### Crystals of space group I4mm that contain molybdenum and their calculated Poisson's ratio and lattice parameter a

The Poisson's ratio and lattice parameter a of 12 crystals of space group I4mm that contain molybdenum, calculated at the MACE-MPA-0 level with MACE, are listed in the table.

```
crystal    Poisson's ratio  a (Å)
CoNiMoSi6            0.334  3.621
TiCu2AgMo            0.368  2.716
CoNiMo               0.335  2.605
CoNi2Mo2             0.366  2.633
HfTiMoN3             0.323  3.091
ZrHfMoN3             0.334  3.186
HfMoGe               0.326  3.414
TaNbMoC3             0.275  3.147
ZrVMoN3              0.359  3.087
NiMoGe               0.417  2.847
ZrTiMoN3             0.321  3.117
AlFeMo               0.335  2.883
```

In most cases, the Poisson's ratio is lower where the lattice parameter a is larger. One counterexample is found in CoNiMoSi6, whose lattice parameter a is larger than that of ZrTiMoN3 (3.621 Å against 3.117 Å) while its Poisson's ratio is higher (0.334 against 0.321). With 0.417, the Poisson's ratio of NiMoGe is the highest in the set. The lowest Poisson's ratio, 0.275, is calculated for TaNbMoC3.